# Calculated gap between filled and empty levels and maximum atomic spin moment of point defects in crystals that contain tellurium

The table below lists the gap between filled and empty levels and maximum atomic spin moment of 13 point defects in crystals that contain tellurium, as calculated with PBEsol in SIESTA 5.4.2. The geometries were not relaxed in the present calculations. They had been relaxed earlier with r2SCAN.

```
crystal     crystal structure                                      defect  gap between filled and empty levels (eV)  max. spin moment of an atom (μB)
Ga2TeS2                I4_1md                                    12.5% As                                      0.54                             0.785
YSiTe3                      –  Si-on-Te antisite, sheet, cell of 40 atoms                                      0.50                             1.078
Sr3Te2Se                P-6m2                Se vacancy, cell of 23 atoms                                      0.34                             0.000
Rb2TeSe4                 C2/m                                      25% Nb                                      0.32                             1.063
VAg3Te4                 P-43m                  Cd-doped, cell of 32 atoms                                      0.11                             0.801
Mg2AlAgTe4              I-42m                  Ti-doped, cell of 40 atoms                                      0.10                             1.058
InTe                        –           Sb-doped, sheet, cell of 36 atoms                                      0.09                             0.391
CrGeTe3                     –         Te vacancy, sheet, cell of 29 atoms                                      0.08                             3.326
MgTe                 wurtzite                Mg vacancy, cell of 35 atoms                                      0.00                             0.363
GeTe                      R3m                                    12.5% Fe                                      0.00                             3.241
InGeSbTe4                   –           Ni-doped, sheet, cell of 28 atoms                                      0.00                             0.443
Cs2MnTe2                 C2/c                  Ag-doped, cell of 30 atoms                                      0.00                             4.299
MgHgTeSe                  R3m         Mg-on-Te antisite, cell of 28 atoms                                      0.00                             0.000
```

The values of maximum atomic spin moment and gap between filled and empty levels do not appear to be related in any systematic way here.